The table lists the mean nearest-neighbour distance, density and formation energy of 9 crystals that contain silicon, calculated with PBE in VASP.

```
crystal,structure,mean nearest-neighbour distance (Å),density (g/cm³),formation energy (eV/atom)
MgTa11Si8,P4/m,2.5399,11.724,-0.52
Si4SnPbC4,Imm2,2.0435,5.670,0.26
Zr3Hf2Ti3Si8,Pmm2,2.6563,6.135,-0.50
CeFeNiSi,Cmcm,2.4800,7.192,-0.56
CoRuSi2,P4mm,2.3359,7.253,-0.43
Hf2TiWSi8,C222,2.5723,7.506,-0.44
Ru7Si4,P-6m2,2.4266,8.635,-0.20
SiC3,C2,1.6710,3.445,0.89
CoRuSiGe,Pm,2.3914,7.993,-0.34
```

Of all entries, the mean nearest-neighbour distance of Zr3Hf2Ti3Si8 was largest (2.6563 Å), and that of SiC3 was smallest (1.6710 Å). A higher formation energy generally went together with a smaller mean nearest-neighbour distance. One exception was Zr3Hf2Ti3Si8: its formation energy was higher than that of CeFeNiSi (-0.50 eV/atom against -0.56 eV/atom), yet its mean nearest-neighbour distance was larger (2.6563 Å against 2.4800 Å). Ru7Si4 and CoRuSi2 formed a further exception: Ru7Si4 had the higher formation energy of the two (-0.20 eV/atom against -0.43 eV/atom), yet its mean nearest-neighbour distance of 2.4266 Å was larger than the 2.3359 Å of CoRuSi2.

Some of these crystals exist only on paper, and calculations of this kind did not establish whether all of them can be made.